Table of elastic constant C11, transverse speed of sound and longitudinal speed of sound for crystals of space group P6_3/mmc

For 9 crystals of space group P6_3/mmc, the elastic constant C11, transverse speed of sound and longitudinal speed of sound were calculated with PBEsol in GPAW and collected in the table below. The mean atomic mass in the table was not a result of the calculations but followed from the formula.

| crystal | C11 (GPa) | mean atomic mass (u) | transverse speed of sound (km/s) | longitudinal speed of sound (km/s) |
|---|---|---|---|---|
| KHgSb | 79.65 | 120 | 1.60 | 2.7 |
| BaLiBi | 66.61 | 118 | 1.96 | 3.2 |
| CsZnBr3 | 27.92 | 88 | 1.18 | 2.3 |
| CsLiS | 50.57 | 57 | 2.21 | 3.7 |
| Ti3Ga | 194.69 | 53 | 3.16 | 6.0 |
| RbLiS | 59.34 | 41 | 2.61 | 4.4 |
| MoN2 | 547.50 | 41 | 5.44 | 9.3 |
| KLiS | 68.55 | 26 | 3.28 | 5.4 |
| NaLiS | 85.36 | 21 | 3.41 | 5.7 |

At the two ends of the range of longitudinal speed of sound stood MoN2 with 9.3 km/s and CsZnBr3 with 2.3 km/s. A higher transverse speed of sound tended to go with a higher longitudinal speed of sound in this table. An example that did not follow was KLiS against Ti3Ga. The transverse speed of sound was 3.28 km/s for KLiS and 3.16 km/s for Ti3Ga, yet the longitudinal speed of sound of KLiS (5.4 km/s) was lower than that of Ti3Ga (6.0 km/s). Along NaLiS 5.7 km/s, KLiS 5.4 km/s, RbLiS 4.4 km/s, CsLiS 3.7 km/s, one element moved down its group while the others stayed the same, and each step lowered the longitudinal speed of sound.